Lattice parameter c, maximum zone-centre phonon frequency without LO shift and minimum optical phonon frequency in crystals of space group Pmc2_1 that contain nitrogen, computed values

Using VASP with PBEsol, lattice parameter c, maximum zone-centre phonon frequency without LO shift and minimum optical phonon frequency were calculated for 10 crystals of space group Pmc2_1 that contain nitrogen. The table gives the results.

```
crystal  c (Å)  max. phonon at Γ, no LO shift (cm⁻¹)  min. optical phonon at Γ (cm⁻¹)
AlBN2    4.556                                1007.8                              251
ScAlN2   4.513                                 745.0                              123
ScGaN2   5.111                                 660.3                              110
ZnGaNO   5.209                                 671.8                              106
AlSbN2   5.035                                 770.3                               92
Ga2PN    5.744                                 577.3                               92
ScInN2   5.476                                 598.2                               82
YGaN2    5.167                                 667.9                               82
InBPN    5.186                                 894.1                               70
In2PN    6.267                                 511.6                               58
```

- The maximum zone-centre phonon frequency without LO shift mostly runs against the lattice parameter c here, with some exceptions.
- Not every pair fits. ZnGaNO has 5.209 Å for the lattice parameter c and ScGaN2 has 5.111 Å, but the maximum zone-centre phonon frequency without LO shift of ZnGaNO (671.8 cm⁻¹) is higher than that of ScGaN2 (660.3 cm⁻¹).
- Going down the group, with one element exchanged at each step, the lattice parameter c rises every time: ScAlN2 4.513 Å, ScGaN2 5.111 Å, ScInN2 5.476 Å.